**Maximum zone-centre phonon frequency without LO shift, minimum optical phonon frequency and formation energy in a set of crystals that contain tin**

I calculated the maximum zone-centre phonon frequency without LO shift, minimum optical phonon frequency and formation energy of 14 crystals that contain tin with PET-MAD-S 1.6 in UPET and list the results in the table below. The mean atomic mass in the table is not a result of the calculations but follows directly from each formula.

| crystal | max. phonon at Γ, no LO shift (cm⁻¹) | min. optical phonon at Γ (cm⁻¹) | mean atomic mass (u) | formation energy (eV/atom) |
|---|---|---|---|---|
| Ag2AuSn (P-3m1) | 158.3 | 39 | 132.9 | 0.0906 |
| CuAuSn2 (Pnnm) | 213.3 | 31 | 124.5 | −0.0563 |
| Ag6SnBi (Pmm2) | 140.8 | 45 | 121.9 | 0.0585 |
| Ge2SnTe2Se (P-3m1) | 153.7 | −92 | 99.7 | −0.1136 |
| GeSn5C2 (R3m) | 649.5 | 14 | 86.3 | 0.5928 |
| LiMgPtSn (F-43m) | 347.2 | 118 | 86.3 | −0.7147 |
| Cd2Sn2AsP3 (C2) | 326.0 | 56 | 78.8 | −0.1852 |
| Ge9Sn (Imm2) | 280.3 | 55 | 77.2 | 0.0198 |
| Cs2GeSnBr2Cl4 (I4/mmm) | 242.5 | −107 | 75.9 | −1.5246 |
| Si5Ge6Sn (P3m1) | 407.2 | 39 | 57.9 | 0.0598 |
| Ti2SnC (P6_3/mmc) | 567.2 | 60 | 56.6 | −0.8375 |
| Cs2SnF6 (Fm-3m) | 551.7 | 69 | 55.4 | −3.0141 |
| GeSn3C6 (Cm) | 1260.6 | −51 | 50.1 | 0.8766 |
| CaSnN2 (R-3m) | 822.2 | 106 | 46.7 | −0.0416 |

Of all entries, GeSn3C6 has the highest maximum zone-centre phonon frequency without LO shift (1260.6 cm⁻¹) and Ag6SnBi the lowest (140.8 cm⁻¹). As a rule, though not without exceptions, the crystals with a higher maximum zone-centre phonon frequency without LO shift are those whose mean atomic mass is lower. An exception: GeSn5C2 has a higher maximum zone-centre phonon frequency without LO shift than Cs2GeSnBr2Cl4 (649.5 cm⁻¹ against 242.5 cm⁻¹), yet its mean atomic mass of 86.3 u is higher than the 75.9 u of Cs2GeSnBr2Cl4.

I report imaginary phonon frequencies in this table as negative numbers. Any such value means that the structure is not stable in the given form.